Using GPAW at the LDA level, I obtained the densities of states near the Fermi level for 9 crystals of three elements, as tabulated below. The structures used here had been relaxed beforehand with PBEsol, a different method. I list the mean atomic mass for reference. It follows from the chemical formula rather than from the calculations.

| crystal | structure | mean atomic mass (u) | DOS within 0.2 eV of the Fermi level (states/eV per atom) |
|---|---|---|---|
| Ta3Nb3Ge2 | R32 | 121 | 1.23 |
| InWAs3 | R-3c | 105 | 0.50 |
| In2Ag2Si | Cm | 95 | 0.37 |
| CsTiBr3 | P6_3/mmc | 84 | 0.59 |
| In2Ni3Se2 | R-3m | 81 | 0.54 |
| Co6NiPt | P-6m2 | 76 | 0.73 |
| Ti2CuRh | P4/mmm | 66 | 1.18 |
| CoIrSi4 | R-3m | 61 | 0.35 |
| MnAlGe | P4/nmm | 52 | 0.62 |

Within this table, the mean atomic mass and the density of states near the Fermi level appear to be unrelated.